**Minimum direct gap, volume per atom and density of crystals of space group Cmmm: calculated values**

The table lists the minimum direct gap, volume per atom and density of 11 crystals of space group Cmmm, which I calculated with r2SCAN in the unnamed code. Unlike the other columns, the mean atomic mass follows directly from the formula.

```
crystal      minimum direct gap (eV)  volume per atom (Å³)  density (g/cm³)  mean atomic mass (u)
Sc3AlN4                          0.7                 10.65            4.245                 27.23
ZrSi3O8                          3.5                  9.01            4.661                 25.29
ZrGeO4                           2.0                 11.11            5.674                 37.98
Ba2SrTi3O9                       2.3                 12.47            5.769                 43.32
Ba2SrZr3O9                       4.0                 14.67            5.887                 52.00
Ba4SrZr5O15                      3.9                 14.75            6.003                 53.32
La4TeSO4                         2.9                 21.24            6.091                 77.93
SiSn3O8                          2.1                 10.91            6.498                 42.68
Ge2Sn3O10                        1.8                 10.93            6.698                 44.09
Sn3PbO8                          0.9                 12.55            7.620                 57.61
Hf2Sn3O10                        3.2                 12.31            7.852                 58.21
```

As a tendency, I see a larger volume per atom in the crystals whose mean atomic mass is higher. Hf2Sn3O10 and Ba2SrZr3O9 go against this. Hf2Sn3O10 has the higher mean atomic mass of the two (58.21 u against 52.00 u), but its volume per atom of 12.31 Å³ is smaller than the 14.67 Å³ of Ba2SrZr3O9. The volume per atom ranges from 9.01 Å³ for ZrSi3O8 to 21.24 Å³ for La4TeSO4.